Band gap and effective electron mass in crystals of space group C2/m, calculated values

The band gap and effective electron mass shown for these 8 crystals of space group C2/m come from optB88-vdW calculations run in SIESTA. Structural relaxation preceded these calculations and used r2SCAN. The mean atomic mass is derived from the formula alone.

| crystal | band gap (eV) | mean atomic mass (u) | electron mass (mₑ) |
|---|---|---|---|
| Sc2Ga2InN5 | 1.9 | 41.4 | 0.55 |
| Sc2Al2InN5 | 1.8 | 32.9 | 0.57 |
| YScInN3 | 0.9 | 48.5 | 0.39 |
| Y2Sc2InN5 | 0.8 | 45.3 | 0.36 |
| YScGaN3 | 0.7 | 40.9 | 0.39 |
| Y6ScInN8 | 0.5 | 50.3 | 0.27 |
| Y6Sc4GaInN12 | 0.5 | 44.4 | 0.26 |
| YScAlN3 | 0.4 | 33.8 | 0.30 |

The effective electron mass and the band gap mostly rise together across the table. Compared with Y6Sc4GaInN12, YScAlN3 has the larger effective electron mass (0.30 mₑ against 0.26 mₑ) and still the smaller band gap (0.4 eV against 0.5 eV).